## Survey of bulk modulus, formation energy and mean nearest-neighbour distance across crystals that contain cobalt

For 6 crystals that contain cobalt, the bulk modulus, formation energy and mean nearest-neighbour distance were calculated with PBE using the unnamed plane-wave code, and the results are collected in the table below. The column for mean atomic mass follows from each formula alone and is independent of the calculations.

```
crystal,structure,bulk modulus (GPa),mean atomic mass (u),formation energy (eV/atom),mean nearest-neighbour distance (Å)
Be12Co,I4/mmm,129.14,13,-0.04,2.1248
FeCoSi4,Fd-3m,177.43,38,-0.37,2.3267
Ti2CoNiSi2,P2_1/m,177.65,45,-0.83,2.3910
AlFe3Co4,Im-3m,184.89,54,-0.19,2.4682
V2MnCoSb2,R3m,154.62,77,-0.18,2.4715
Al2CoNi,Heusler,161.84,43,-0.60,2.4931
```

The mean nearest-neighbour distance ranges from 2.1248 Å for Be12Co up to 2.4931 Å for Al2CoNi. There is a general tendency for the mean atomic mass to be higher where the mean nearest-neighbour distance is larger, although the pattern is not strict. One departure from the trend involves Al2CoNi and AlFe3Co4. The mean nearest-neighbour distance is 2.4931 Å for Al2CoNi and 2.4682 Å for AlFe3Co4, whereas the mean atomic mass is 43 u and 54 u respectively, so the mean atomic mass of Al2CoNi is lower despite its larger mean nearest-neighbour distance.